Calculated here with r2SCAN in the unnamed plane-wave code: density of states near the Fermi level and Debye temperature of 14 crystals of three elements, one row per crystal.

| crystal | structure | DOS within 0.2 eV of the Fermi level (states/eV per atom) | elastic Debye temperature (K) |
|---|---|---|---|
| Zr2RuC | P6_3/mmc | 0.66 | 426.91 |
| CuAgSn2 | P-3m1 | 0.33 | 231.09 |
| MnCo2Si | Heusler | 0.28 | 615.18 |
| TaWGe | I4mm | 0.66 | 311.72 |
| Zr3MoN4 | P-6m2 | 0.51 | 602.13 |
| Sc2GaCo | P4/mmm | 0.46 | 407.87 |
| Cu2PtRh | I4/mmm | 1.44 | 293.10 |
| Ti3NbN4 | P4/mmm | 0.41 | 841.03 |
| TiVSi4 | F222 | 0.31 | 768.18 |
| VWSi4 | Cmmm | 0.30 | 680.80 |
| VWGe | I4mm | 0.88 | 357.46 |
| GaNi5P | P4/mmm | 0.17 | 513.61 |
| LaAuSb2 | P4/nmm | 0.24 | 189.70 |
| ThPd2Ge2 | I4/mmm | 0.42 | 272.66 |

Across these crystals, density of states near the Fermi level and Debye temperature do not follow each other in any evident way. Among the 3 crystals that contain silicon, the mean Debye temperature comes to 688.05 K, while the others have a mean of 404.30 K. Ti3NbN4 has the highest Debye temperature of the set, 841.03 K, while the lowest Debye temperature is that of LaAuSb2, 189.70 K.